Ionisation energy, mean nearest-neighbour distance and electron affinity of single layers

Table of ionisation energy, mean nearest-neighbour distance and electron affinity, calculated with PBE in VASP, covering 11 single layers.

```
crystal,ionisation energy (eV),mean nearest-neighbour distance (Å),electron affinity (eV)
In2NCl,5.570,2.209,4.7
MgCdHg2Br8,7.035,2.770,4.9
Hg2Br3Cl,7.301,2.445,4.3
SiPS3,5.465,2.127,3.9
GeAsSe,5.655,2.425,3.9
ScIn3Bi2Sb2Te12,5.284,2.963,5.0
Si2GeP3,5.779,2.295,4.0
WO2,6.391,2.057,5.0
PbBi2Te4,5.470,3.159,4.4
CaCdCl4,8.065,2.695,4.0
SnI2,6.007,3.223,4.0
```

Between the mean nearest-neighbour distance and the electron affinity there is no clear connection in this set.